This table gives the longitudinal speed of sound and elastic constant C44 of 8 crystals of space group P6_3/mmc. The values come from PBEsol calculations run in GPAW 26.7.0.

```
crystal   longitudinal speed of sound (km/s)  C44 (GPa)
CsHgSb                                   2.5         10
BaAgBi                                   3.1         24
BaLiAs                                   4.1         31
Ta2Al3Pt                                 5.4        111
Ta2Al3Ni                                 6.0        122
Ti3SiC2                                  9.3        168
MoN2                                     9.3        224
WN2                                      7.5        241
```

Crystals with a higher longitudinal speed of sound mostly have a higher elastic constant C44 as well. This is a tendency, and exceptions occur. Ti3SiC2 and WN2 form an exception. The longitudinal speed of sound of Ti3SiC2 is 9.3 km/s, against 7.5 km/s for WN2. The elastic constant C44 of Ti3SiC2 is 168 GPa, which is lower than the 241 GPa of WN2. WN2 has the highest elastic constant C44, with 241 GPa. CsHgSb has the lowest, with 10 GPa.